Calculated electron affinity and ionisation energy of films that contain zirconium

The electron affinity and ionisation energy of 6 films that contain zirconium were computed with SIESTA 5.4.2, using PBE, and are shown in the following table. The calculations used structures that had first been relaxed with LDA.

\begin{tabular}{lrrrr}
\hline
crystal & crystal structure & film & electron affinity (eV) & ionisation energy (eV) \\
\hline
ZrO2(010) & P2\_1/c & 5.2 Å & 1.0 & 3.5 \\
ZrHfO4(010) & Pmmn & 5.3 Å & 1.9 & 4.3 \\
ZrHfNi2Sn2(11-20) & R3m & 4.2 Å & 3.5 & 3.9 \\
Zr2SN2(11-20) & P6\_3/mmc & 7.1 Å & 3.9 & 5.5 \\
ZrTiO4(100) & P2\_1 & 14.5 Å & 4.5 & 7.0 \\
Zr2HfS6(11-20) & P-3m1 & 4.7 Å & 4.8 & 4.9 \\
\hline
\end{tabular}

On the whole, a higher ionisation energy goes together with a larger electron affinity in this table. Compare ZrHfO4(010) with ZrHfNi2Sn2(11-20). The ionisation energy of ZrHfO4(010) is higher (4.3 eV against 3.9 eV), while its electron affinity is smaller (1.9 eV against 3.5 eV), contrary to the tendency. Averaged over the 3 crystals that contain oxygen, the electron affinity is 2.5 eV. The remaining crystals give a mean of 4.1 eV. No crystal in the table exceeds the electron affinity of Zr2HfS6(11-20), which is 4.8 eV, and none falls below that of ZrO2(010), which is 1.0 eV.